Calculated volume per atom and formation energy for crystals of space group Imm2

The table lists the volume per atom and formation energy of 16 crystals of space group Imm2, calculated with PET-MAD-S 1.6 in UPET. Mean atomic masses are taken from the formula and were not calculated.

```
crystal     volume per atom (Å³)  formation energy (eV/atom)  mean atomic mass (u)
CaSi6N8                    11.67                     −1.2839                 21.38
Zr3Si3N8                   11.74                     −1.2044                 33.57
Hf4NbC3N2                  11.93                     −1.4037                 87.09
Zr2NbCN2                   11.98                     −1.4829                 52.56
Al2MoB2                    12.33                      0.0445                 34.31
Si5Sn2C3                   16.36                      0.7490                 41.39
Be4PbSe4S                  19.86                     −0.7816                 59.12
CaZrSi2Ge2                 19.99                     −0.3307                 55.46
Al2InP3                    22.10                     −0.6081                 43.62
Al3SbAsP                   24.13                     −0.4861                 51.43
Ga2SbAsP2                  24.27                     −0.0471                 66.35
ZnHg2TeS2                  26.63                     −0.4078                109.71
In3As2P                    27.48                     −0.3773                 87.55
BiSbTe2Se                  31.14                     −0.0499                132.98
SrCaBi                     36.19                     −0.9219                112.23
GaIn2Bi3                   36.20                     −0.0661                154.38
```

As a rule, a larger volume per atom goes with a higher mean atomic mass in this table. Al2InP3 runs against this: its volume per atom is larger than that of Hf4NbC3N2 (22.10 Å³ against 11.93 Å³), but its mean atomic mass is lower (43.62 u against 87.09 u).

The volume per atom averages 34.51 Å³ over the 3 crystals that contain bismuth and 18.50 Å³ over all others. The volume per atom is largest for GaIn2Bi3 (36.20 Å³) and smallest for CaSi6N8 (11.67 Å³).